**The density, minimum direct gap and mean nearest-neighbour distance of crystals that contain selenium**

Calculations with the unnamed code at the r2SCAN level furnish the density, minimum direct gap and mean nearest-neighbour distance of the 13 crystals that contain selenium collected in the following table.

```
crystal           structure  density (g/cm³)  minimum direct gap (eV)  mean nearest-neighbour distance (Å)
MgAlGaSe4               I-4              4.0                      2.9                               2.4293
RbLiSe         half-Heusler              2.8                      2.6                               3.1903
MgCd3Se2S2             Cmm2              4.6                      1.7                               2.5269
Pb6SeS5               P-6m2              6.2                      1.6                               2.9163
Li3AlGa2Se3S3            Cm              4.1                      1.5                               2.5248
ZnCdSe2              Pmn2_1              5.4                      1.3                               2.5008
LaNbSe4              I4_1/a              5.3                      1.1                               2.5288
Zn2SnTe2Se               Cm              5.4                      1.0                               2.6247
ScSnSe2I              I-4m2              4.4                      0.8                               2.7633
Cd2HgSeS2              Imm2              5.9                      0.7                               2.5686
Cd6Te3SeS2             P31m              5.4                      0.5                               2.6394
Cd4HgTe4Se              R3m              6.1                      0.4                               2.7828
Pb4Te2SeS            P4/mmm              7.8                      0.3                               3.1652
```

The minimum direct gap and the density broadly move in opposite directions: where the one is larger, the other is usually lower. The tendency does not hold for Pb6SeS5 and ScSnSe2I. Although the minimum direct gap of Pb6SeS5 is larger (1.6 eV as against 0.8 eV), its density of 6.2 g/cm³ is higher than the 4.4 g/cm³ of ScSnSe2I.